## Crystals that contain potassium: volume per atom, density and maximum atomic spin moment

This page collects volume per atom, density and maximum atomic spin moment for 9 crystals that contain potassium. All values come from r2SCAN calculations in VASP.

| crystal | structure | volume per atom (Å³) | density (g/cm³) | max. spin moment of an atom (μB) |
|---|---|---|---|---|
| KLaRu2O6 | Imm2 | 12.2 | 6.5 | 1.4 |
| KLaTaFeO6 | F-43m | 12.5 | 6.8 | 4.1 |
| K4Mg3NiF12 | Im-3m | 12.6 | 3.4 | 1.8 |
| KGdO2 | R-3m | 16.6 | 5.7 | 6.8 |
| Rb2KCrF6 | Fm-3m | 17.1 | 3.7 | 2.8 |
| CsRbKCrF6 | F-43m | 17.6 | 4.0 | 2.8 |
| K2MnS2 | Ibam | 27.3 | 2.4 | 4.3 |
| K4VBiCl12 | R-3m | 27.7 | 2.8 | 0.8 |
| K3NaCrCl6 | R-3m | 28.8 | 2.1 | 3.8 |

Most crystals that have a higher density show a smaller volume per atom. Compare CsRbKCrF6 with K4Mg3NiF12: CsRbKCrF6 has the higher density, 4.0 g/cm³ against 3.4 g/cm³, while its volume per atom of 17.6 Å³ is larger than the 12.6 Å³ of K4Mg3NiF12. The higher density of CsRbKCrF6 comes from heavier atoms. Its mean atomic mass is 42.3 u, while K4Mg3NiF12 has 25.8 u, and this outweighs the larger volume per atom of CsRbKCrF6. For the 3 crystals that contain oxygen, the mean density is 6.3 g/cm³. For all others it is 3.1 g/cm³. Keep in mind that the calculations do not tell us which of these crystals can be made. Some of them exist only on paper.